Table of substitution energy and density of states near the Fermi level: gallium-doped crystals

The substitution energy and density of states near the Fermi level of 10 gallium-doped crystals were computed in the unnamed code at the r2SCAN level and are listed here.

| crystal | crystal structure | defect | substitution energy (eV) | DOS within 0.4 eV of the Fermi level (states/eV per atom) |
|---|---|---|---|---|
| FeCo3B4 | Pm | Ga-doped, cell of 32 atoms | 2.3 | 0.39 |
| AlB2 | P6/mmm | Ga-doped, cell of 72 atoms | 3.5 | 0.12 |
| In | I4/mmm | Ga-doped, cell of 32 atoms | 0.3 | 0.40 |
| WSi2 | I4/mmm | Ga-doped, cell of 27 atoms | 4.7 | 0.17 |
| VSiC2 | P3m1 | Ga-doped, cell of 48 atoms | 1.2 | 0.36 |
| NiSi2 | fluorite | Ga-doped, cell of 24 atoms | 3.6 | 0.30 |
| PbO2 | Pnma | Ga-doped, cell of 24 atoms | -0.1 | 0.71 |
| ScB2 | P6/mmm | Ga-doped, cell of 24 atoms | 2.3 | 0.29 |
| TaNb3Al12 | P2/m | Ga-doped, cell of 32 atoms | 0.1 | 0.15 |
| TaSi4C5 | P3m1 | Ga-doped, cell of 40 atoms | -0.3 | 0.07 |

At 0.71 states/eV per atom, the density of states near the Fermi level of Ga-doped PbO2 is the highest in the set, and at 0.07 states/eV per atom, that of Ga-doped TaSi4C5 is the lowest. Across the table, the substitution energy says little about the density of states near the Fermi level.